The table below lists the static permittivity, Young's modulus, electronic permittivity and effective electron mass of 9 crystals of three elements, calculated with AM05 in VASP.

| crystal | structure | static relative permittivity | Young's modulus (GPa) | electronic relative permittivity | electron mass (mₑ) |
|---|---|---|---|---|---|
| TiSiO4 | F-43m | 4.89 | 72.50 | 2.6 | 3.711 |
| TiPdGe | half-Heusler | 26.33 | 147.09 | 21.6 | 1.135 |
| LiAgF2 | P3m1 | 9.72 | 34.78 | 3.2 | 0.790 |
| HfPdGe | half-Heusler | 21.83 | 161.28 | 18.4 | 0.641 |
| Sr2SiO4 | I4/mmm | 16.83 | 205.65 | 3.8 | 0.532 |
| HfGeO4 | I-4m2 | 11.62 | 165.98 | 4.2 | 0.530 |
| Be4SO3 | P-43m | 9.21 | 275.26 | 3.9 | 0.450 |
| B3PN2 | I-4m2 | 9.84 | 582.66 | 8.1 | 0.411 |
| Be4Se3O | P-43m | 9.74 | 160.10 | 6.1 | 0.377 |

Of all entries, B3PN2 has the highest Young's modulus and LiAgF2 the lowest Young's modulus, at 582.66 GPa and 34.78 GPa respectively. An inverse relation between effective electron mass and Young's modulus is apparent. Crystals whose effective electron mass is larger generally have a lower Young's modulus, though not in every case. One departure from the trend concerns Sr2SiO4 and Be4Se3O. With 0.532 mₑ against 0.377 mₑ, Sr2SiO4 has the larger effective electron mass, but its Young's modulus (205.65 GPa) is higher than that of Be4Se3O (160.10 GPa).